Computed elastic constant C33, mean nearest-neighbour distance, Young's modulus and elastic constant C11 for crystals of space group P3m1

We calculated the elastic constant C33, mean nearest-neighbour distance, Young's modulus and elastic constant C11 of 10 crystals of space group P3m1 with PBEsol, using the unnamed code, and collected the results in the table below.

```
crystal      C33 (GPa)  mean nearest-neighbour distance (Å)  Young's modulus (GPa)  C11 (GPa)
HfCuN2          354.92                                1.997                    199     347.28
VW3CN3          790.78                                2.143                    547     692.17
Hf2TiCN2        474.72                                2.201                    444     496.62
Al6GaBAs8       167.03                                2.380                    100     127.97
SiGe11          159.45                                2.439                    116     138.14
Al3Ga3SbAs5     131.88                                2.466                     94     122.20
Zn2HgTe2Se       89.41                                2.566                     53      81.61
In2SbP           98.71                                2.621                     61      85.70
CuAgIrRu        332.10                                2.628                    236     423.83
GeSn2Se2S        58.74                                2.792                     69      98.62
```

Crystals with a larger mean nearest-neighbour distance tend to have a lower elastic constant C33. CuAgIrRu and Al3Ga3SbAs5 run the other way. The mean nearest-neighbour distance of CuAgIrRu, at 2.628 Å, is larger than the 2.466 Å of Al3Ga3SbAs5, yet the elastic constant C33 of CuAgIrRu is higher, at 332.10 GPa against 131.88 GPa. The range of mean nearest-neighbour distance runs from 1.997 Å for HfCuN2 up to 2.792 Å for GeSn2Se2S.